## Computed density of states near the Fermi level, formation energy and mean nearest-neighbour distance of crystals of two elements

Using CP2K 2026.2 at the PBE level, we obtain the density of states near the Fermi level, formation energy and mean nearest-neighbour distance of 10 crystals of two elements, listed in the table. We compute the mean atomic mass from the formula rather than from the simulations.

```
crystal     structure  DOS within 0.2 eV of the Fermi level (states/eV per atom)  mean atomic mass (u)  formation energy (eV/atom)  mean nearest-neighbour distance (Å)
Zn3As2          Pn-3m                                                       0.21                 69.20                       0.032                                 2.58
HfC         NiAs type                                                       0.22                 95.25                      −0.533                                 2.36
MoP2             C2/m                                                       0.24                 52.63                      −0.515                                 2.40
MgAg3            Cmmm                                                       0.28                 86.98                      −0.125                                 2.90
Ag3Sn4           Amm2                                                       0.39                114.06                       0.090                                 3.02
SiPb            I-4m2                                                       0.49                117.64                       0.584                                 2.91
GaP            P4/mmm                                                       0.51                 50.35                       0.323                                 2.79
SnBi4          I4/mmm                                                       0.61                190.93                       0.146                                 3.37
Ti2Ni    antifluorite                                                       1.84                 51.48                       0.048                                 2.53
YNb         CsCl type                                                       1.90                 90.91                       0.559                                 3.13
```

The mean nearest-neighbour distance spans from 2.36 Å for HfC to 3.37 Å for SnBi4. Crystals with a higher formation energy mostly have a larger mean nearest-neighbour distance as well. A case that does not fit is the comparison of SiPb (formation energy 0.584 eV/atom, mean nearest-neighbour distance 2.91 Å) with SnBi4 (formation energy 0.146 eV/atom, mean nearest-neighbour distance 3.37 Å), where the higher formation energy is accompanied by a smaller mean nearest-neighbour distance.